We calculated the minimum direct gaps of 9 crystals of space group Cmc2_1 with PBE0@PBE as implemented in GPAW, and the values are collected in the table. All crystal structures had been relaxed with PBEsol before these calculations. The mean atomic mass in the table was obtained from the chemical formula and was not a result of the calculations.

| crystal | mean atomic mass (u) | minimum direct gap (eV) |
|---|---|---|
| Ba2PbSb2 | 145 | 1.3 |
| Ba2PbAs2 | 126 | 1.5 |
| Ba2PbP2 | 109 | 1.7 |
| Cs2Se3 | 101 | 2.2 |
| Ga2InN3 | 49 | 2.8 |
| BaZnF4 | 46 | 8.1 |
| Al2InN3 | 35 | 4.1 |
| K2S3 | 35 | 3.1 |
| Si2P2O | 27 | 2.9 |

A tendency was seen for the mean atomic mass to be lower in crystals with a larger minimum direct gap. An exception was BaZnF4, whose minimum direct gap of 8.1 eV exceeded the 2.9 eV of Si2P2O, while its mean atomic mass of 46 u was higher than the 27 u of Si2P2O.